We consider 6 crystals of space group Cm that contain phosphorus. Their effective hole mass, mean nearest-neighbour distance and band gap, given in the table, are results of PBE calculations carried out in VASP.

| crystal | hole mass (mₑ) | mean nearest-neighbour distance (Å) | band gap (eV) |
|---|---|---|---|
| AlGa7As5P3 | 0.12 | 2.4229 | 0.7 |
| AlIn5P6 | 0.16 | 2.4931 | 0.8 |
| AlGa4SbP4 | 0.28 | 2.4101 | 0.6 |
| AlGa2B3P6 | 0.29 | 2.0841 | 0.5 |
| Al8AsP7 | 0.33 | 2.3876 | 1.5 |
| YAl3P2N2 | 0.53 | 2.0768 | 0.8 |

The mean nearest-neighbour distance and the effective hole mass tend to move in opposite directions: where the mean nearest-neighbour distance is larger, the effective hole mass is mostly smaller. Consider, as a counterexample, AlIn5P6 and AlGa7As5P3. The mean nearest-neighbour distance is 2.4931 Å for AlIn5P6 and 2.4229 Å for AlGa7As5P3, whereas the effective hole mass is 0.16 mₑ and 0.12 mₑ, so the effective hole mass of AlIn5P6 is larger despite its larger mean nearest-neighbour distance. The mean nearest-neighbour distance ranges from 2.0768 Å for YAl3P2N2 to 2.4931 Å for AlIn5P6.